For each of 10 elemental crystals, the mean nearest-neighbour distance, shear modulus and elastic constant C12 were calculated with rVV10, using VASP, and are entered in the table.

```
crystal,structure,mean nearest-neighbour distance (Å),shear modulus (GPa),C12 (GPa)
Au,fcc,2.98,16.28,125
Tc,fcc,2.76,131.26,222
Cu,fcc,2.58,48.18,120
Al,fcc,2.85,33.84,61
Li,fcc,3.03,5.89,13
K,bcc,4.45,1.36,4
Pd,fcc,2.81,40.08,148
Re,fcc,2.79,178.06,261
C,diamond,1.55,512.58,119
Na,bcc,3.56,2.93,8
```

Most crystals with a larger mean nearest-neighbour distance have a lower shear modulus, but the trend is not strict. Against the trend, Re has a shear modulus of 178.06 GPa, higher than the 48.18 GPa of Cu, even though its mean nearest-neighbour distance of 2.79 Å is larger than the 2.58 Å of Cu. Range of shear modulus: from 1.36 GPa for K up to 512.58 GPa for C.